The table below lists the density of states near the Fermi level and defect formation energy of 14 point defects in crystals that contain tin, all calculated with PBE+D3(BJ) in GPAW.

| crystal | crystal structure | defect | DOS within 0.4 eV of the Fermi level (states/eV per atom) | defect formation energy (eV) |
|---|---|---|---|---|
| W2MoSnS8 | P3m1 | S vacancy (site 6 of 8), cell of 35 atoms | 0.166 | 3.6 |
| TiSnSe4 | P-3m1 | Sn-on-Ti antisite, cell of 24 atoms | 0.267 | 2.4 |
| TiSnS4 | P2/m | S-on-Sn antisite, cell of 24 atoms | 0.127 | 2.0 |
| TaSnS4 | P2/m | Sn-on-Ta antisite, cell of 24 atoms | 0.264 | 1.8 |
| TaSnSe4 | P-3m1 | Se-on-Sn antisite, cell of 24 atoms | 0.315 | 1.4 |
| ReMoSn2S8 | P3m1 | S vacancy (site 7 of 8), cell of 35 atoms | 0.327 | 1.2 |
| TiSn3Se8 | P2/m | Se vacancy (site 1 of 3), cell of 23 atoms | 0.354 | 0.9 |
| TiSn2Se6 | R-3 | Se vacancy, cell of 35 atoms | 0.376 | 0.7 |
| ZrSnTe4 | P2/m | Te-on-Sn antisite, cell of 24 atoms | 0.480 | 0.5 |
| PtSnSe3S | P3m1 | Sn-on-Se antisite (site 3 of 3), cell of 24 atoms | 0.337 | 0.4 |
| ZrSnTe2S2 | P3m1 | Sn-on-Te antisite (next to 3 Sn), cell of 24 atoms | 0.343 | 0.1 |
| Sn2TeSeS2 | P3m1 | Sn-on-Te antisite, −0.75% biaxial strain in the (0001) plane, cell of 24 atoms | 0.329 | -0.1 |
| TaSn3Se8 | P2/m | Ta-on-Sn antisite (site 1 of 2), cell of 24 atoms | 0.315 | -1.0 |
| TiTaSnS6 | P3m1 | Ti interstitial, cell of 37 atoms | 0.454 | -1.9 |

The defect formation energy and the density of states near the Fermi level broadly run against each other: where the defect formation energy is higher, the density of states near the Fermi level is usually lower. The tendency breaks down for the Se vacancy in TiSn3Se8 and the Ta-on-Sn antisite in TaSn3Se8: the Se vacancy in TiSn3Se8 has the higher defect formation energy of the two (0.9 eV against -1.0 eV), yet its density of states near the Fermi level (0.354 states/eV per atom) is higher than that of the Ta-on-Sn antisite in TaSn3Se8 (0.315 states/eV per atom). The same kind of deviation appears for the Se vacancy in TiSn2Se6 relative to the Sn-on-Te antisite in Sn2TeSeS2. Here the Se vacancy in TiSn2Se6 has the higher defect formation energy, 0.7 eV against -0.1 eV, and yet a density of states near the Fermi level of 0.376 states/eV per atom, which is higher than the value of 0.329 states/eV per atom for the Sn-on-Te antisite in Sn2TeSeS2. In this set, no crystal exceeds the S vacancy in W2MoSnS8 in defect formation energy (3.6 eV), and none falls below the Ti interstitial in TiTaSnS6 (-1.9 eV). We treat the defects as neutral, and take the pure elements as the source and sink of the exchanged atoms.